**Debye temperature, volume per atom and Poisson's ratio of crystals that contain gallium**

I calculated the Debye temperature, volume per atom and Poisson's ratio of 17 crystals that contain gallium with WC, using SIESTA 5.4.2, and the values are collected in the table below. Keep in mind that the mean atomic mass is not a computed result. It is fixed by the composition.

```
crystal,structure,mean atomic mass (u),elastic Debye temperature (K),volume per atom (Å³),Poisson's ratio
GaN,rock salt,41.9,745.2,9.630,0.2167
Y2GaN3,I4/mmm,48.3,584.6,13.236,0.2291
GaInN2,P-4m2,53.1,442.5,13.612,0.3090
Al3Ga,Cmmm,37.7,318.1,16.437,0.3666
Ga2Pt,antifluorite,111.5,173.8,17.660,0.4246
AlGa2,fluorite,55.5,101.0,19.613,0.4752
GaAlP2,P-4m2,39.7,469.4,20.640,0.2560
Ga2AsP,P3m1,61.3,373.1,21.762,0.2452
Al2GaInSe6,R3,71.2,286.4,22.300,0.3076
Ga4As3P,P-43m,66.8,349.4,22.554,0.2420
GaSb,wurtzite,95.7,249.7,29.039,0.2550
AlGaAg2Te4,I-4,102.9,178.2,30.130,0.3654
Ga3InSb4,P-43m,101.4,229.3,30.651,0.2777
GaInAg2Te4,I-4,113.8,168.9,32.137,0.3564
AlGaBi2,P3m1,128.7,188.0,32.473,0.2860
GaInHgTe4,I-4,127.9,164.9,32.823,0.2733
GaIn3Sb4,P-43m,112.7,202.5,33.652,0.2937
```

I see a general trend: a higher Poisson's ratio usually comes with a lower Debye temperature. Compare Al3Ga with GaInHgTe4. The Poisson's ratio of Al3Ga is 0.3666, that of GaInHgTe4 0.2733, but the Debye temperature of Al3Ga, 318.1 K, is higher than that of GaInHgTe4, 164.9 K. Split by whether they contain phosphorus, the crystals give mean Poisson's ratios of 0.2477 (those 3) and 0.3169 (the rest). AlGa2 comes out on top in Poisson's ratio at 0.4752, while GaN sits at the bottom with 0.2167.